For this table we took 9 crystals of space group Cmmm that contain cobalt and ran PBEsol calculations in VASP to get their density and mean nearest-neighbour distance. The mean atomic mass was simply worked out from each formula and was not part of the calculated results.

```
crystal      density (g/cm³)  mean nearest-neighbour distance (Å)  mean atomic mass (u)
CoCu3                   9.36                                2.445                  62.4
Ti2NbCo9                8.95                                2.481                  59.9
Al4Co2PtRu              8.69                                2.509                  65.2
Co3PtSi8                6.23                                2.304                  49.7
Al2CoNi                 6.19                                2.458                  42.9
Al8CoNi5Cu2             6.05                                2.483                  43.5
Co3PdSi8                5.33                                2.303                  42.3
CoNi4PdSi12             5.09                                2.327                  41.0
Co3NiSi8                5.07                                2.294                  38.3
```

The largest mean nearest-neighbour distance in the table belonged to Al4Co2PtRu (2.509 Å), and the smallest mean nearest-neighbour distance belonged to Co3NiSi8 (2.294 Å). We saw mean nearest-neighbour distance follow mean atomic mass in the main, so that a higher mean atomic mass usually went with a larger mean nearest-neighbour distance.

CoCu3 and Al8CoNi5Cu2 were among the cases that broke the trend. With 62.4 u, CoCu3 had a mean atomic mass that was higher than the 43.5 u of Al8CoNi5Cu2, and still its mean nearest-neighbour distance of 2.445 Å was smaller than the 2.483 Å of Al8CoNi5Cu2. Swapping one element for the next one down its group, as in Co3NiSi8 2.294 Å, Co3PdSi8 2.303 Å, Co3PtSi8 2.304 Å, raised the mean nearest-neighbour distance at each step.